**Density, elastic constant C33 and longitudinal speed of sound of crystals of space group P4/mmm**

Calculations with PET-OMat-S, performed in UPET, provide the density, elastic constant C33 and longitudinal speed of sound of the 14 crystals of space group P4/mmm tabulated below.

| crystal | density (g/cm³) | C33 (GPa) | longitudinal speed of sound (km/s) |
|---|---|---|---|
| HfNbN2 | 11.0 | 562 | 6.2 |
| TaRuC2 | 11.9 | 553 | 6.0 |
| NbMo3 | 9.7 | 400 | 6.0 |
| NbAlCN | 5.8 | 397 | 8.4 |
| HfNbSiC | 8.6 | 392 | 5.5 |
| K2NbVO6 | 4.2 | 357 | 8.6 |
| Fe5Pd4Pt | 10.8 | 243 | 4.8 |
| Co5NiRu2 | 10.0 | 230 | 5.7 |
| ZnPt | 14.8 | 206 | 4.2 |
| Al4CuRh | 4.5 | 204 | 6.1 |
| Cu7Ir | 10.8 | 188 | 4.6 |
| ZnNi | 8.6 | 170 | 5.2 |
| ZnPd | 9.9 | 168 | 4.6 |
| Mg2CoAg | 5.6 | 83 | 4.7 |

Among the entries, HfNbN2 has the highest elastic constant C33, at 562 GPa, and Mg2CoAg has the lowest elastic constant C33, at 83 GPa. The elastic constant C33 and the longitudinal speed of sound show a broad tendency to go together. Crystals with a higher elastic constant C33 mostly also have a higher longitudinal speed of sound. Against this tendency, TaRuC2 has a higher elastic constant C33 than K2NbVO6 (553 GPa and 357 GPa) but a lower longitudinal speed of sound (6.0 km/s and 8.6 km/s). Descending one group of the periodic table in the series ZnNi 170 GPa, ZnPd 168 GPa, ZnPt 206 GPa, the elastic constant C33 follows no uniform direction. Although the elastic constant C33 of NbMo3 (400 GPa) is close to that of NbAlCN (397 GPa), the two differ clearly in longitudinal speed of sound, with 6.0 km/s against 8.4 km/s.